Computed Debye temperature, elastic constant C44, elastic constant C11 and elastic constant C12 for crystals that contain oxygen

The following 12 crystals that contain oxygen are shown with Debye temperature, elastic constant C44, elastic constant C11 and elastic constant C12. The calculations used SevenNet-0 and were run in SevenNet.

```
crystal,structure,elastic Debye temperature (K),C44 (GPa),C11 (GPa),C12 (GPa)
Cs2Sc2SO3,R-3m,190,8.34,72.80,39.4
LiPbBO4,I-4,315,31.04,98.54,32.4
BeMoO4,I-4,387,29.57,107.89,48.7
TiSiO4,F-43m,445,32.38,139.09,106.9
Sr3MgO4,P4/mmm,448,52.12,152.43,50.6
Mg2Cu3O5,I-4m2,309,30.48,171.03,90.2
Mg4ScAlO7,P6_3/mmc,631,51.02,215.60,108.2
Li2NbVO6,R-3,637,77.29,232.82,71.4
MgZnGeSnO6,R3,463,36.23,273.12,128.7
SrGeO3,cubic perovskite,620,124.78,279.20,102.8
YTaSiGeO8,I-4,455,38.86,302.52,192.9
YCuO3,cubic perovskite,549,68.69,330.16,117.7
```

The Debye temperature and the elastic constant C44 tend to go together. A higher Debye temperature usually comes with a higher elastic constant C44. Mg4ScAlO7 and YCuO3 go against this. The Debye temperature of Mg4ScAlO7 is higher, 631 K against 549 K. Yet its elastic constant C44 is lower, 51.02 GPa against 68.69 GPa. MgZnGeSnO6 against Sr3MgO4 is a further exception. For MgZnGeSnO6 the Debye temperature is 463 K, for Sr3MgO4 it is 448 K, so MgZnGeSnO6 has the higher Debye temperature. The elastic constant C44 of MgZnGeSnO6 is 36.23 GPa, which is lower than 52.12 GPa.